### Calculated work function and density of states near the Fermi level of films with (010) faces that contain silicon

The table below summarises the work function and density of states near the Fermi level of 10 films with (010) faces that contain silicon. All values were obtained from WC calculations performed in GPAW 26.7.0. The geometries used here were obtained from earlier relaxations with PBE.

| crystal | crystal structure | film | work function (eV) | DOS within 0.2 eV of the Fermi level (states/eV per atom) |
|---|---|---|---|---|
| Zr2AlSi(010) | – | 8 Å, Al at the surface | 4.009 | 0.84 |
| ZrSi(010) | Cmcm | 10.0 Å | 3.272 | 0.81 |
| TiSi(010) | Cmmm | 6.3 Å | 3.606 | 0.75 |
| CoCuSiGe(010) | Pmn2_1 | 11.3 Å | 4.760 | 0.62 |
| TiNbSiGe(010) | Cm | 5.4 Å | 4.300 | 0.58 |
| WSiGe(010) | Cmcm | 16.1 Å | 4.379 | 0.48 |
| ZrHfSi2(010) | P2_1/m | 7.6 Å | 3.644 | 0.47 |
| Ni2SiGe(010) | Pmn2_1 | 10.7 Å | 4.725 | 0.45 |
| HfVSi4(010) | Amm2 | 7.1 Å | 4.595 | 0.42 |
| PtSi(010) | Pnma | 7.3 Å | 4.928 | 0.40 |

- In broad terms, the work function tends to be smaller where the density of states near the Fermi level is higher.
- Comparing CoCuSiGe(010) with ZrHfSi2(010) illustrates a departure from the trend. With a density of states near the Fermi level of 0.62 states/eV per atom against 0.47 states/eV per atom, CoCuSiGe(010) might be expected to follow the pattern, yet its work function of 4.760 eV is larger than the 3.644 eV found for ZrHfSi2(010).
- The 3 crystals that contain zirconium have a mean density of states near the Fermi level of 0.71 states/eV per atom, compared with 0.53 states/eV per atom for the remainder.
- The highest density of states near the Fermi level in the table belongs to Zr2AlSi(010) (0.84 states/eV per atom), and the lowest to PtSi(010) (0.40 states/eV per atom).